# Calculated band gaps for crystals of two elements

Using ABINIT with PBE+D3, the band gaps were calculated for 11 crystals of two elements. The table below shows what came out. The crystal structures used here were relaxed beforehand with a different method, PBEsol. The mean atomic mass is not a result of the calculations. It follows directly from the chemical formula. Band gaps calculated with PBE+D3 are usually smaller than measured ones.

| crystal | structure | mean atomic mass (u) | band gap (eV) |
|---|---|---|---|
| MgO | rock salt | 20.2 | 4.78 |
| GeO2 | Ima2 | 34.9 | 3.64 |
| GaN | zinc blende | 41.9 | 1.80 |
| SnO2 | Imma | 50.2 | 1.70 |
| AlP | zinc blende | 29.0 | 1.59 |
| MgS2 | R-3m | 29.5 | 0.99 |
| SnC | P6_3mc | 65.4 | 0.87 |
| CdTe | zinc blende | 120.0 | 0.75 |
| Ba3Ge2 | P4_32_12 | 111.5 | 0.42 |
| Sn3N4 | I-43d | 58.9 | 0.36 |
| Te2Se7 | P1 | 89.8 | 0.24 |

Of all the crystals in the table, MgO has the largest band gap, at 4.78 eV, and Te2Se7 has the smallest band gap, at 0.24 eV. There is a tendency in the table: where the band gap is larger, the mean atomic mass is usually lower. It is a tendency, not a strict law, so some crystals may not follow it. GeO2 does not follow this pattern. Its band gap of 3.64 eV is larger than the 1.59 eV of AlP, yet its mean atomic mass, 34.9 u, is higher than that of AlP (29.0 u). It helps to compare groups. Among the 3 crystals that contain oxygen, the band gap averages 3.37 eV, whereas the remaining crystals average 0.88 eV.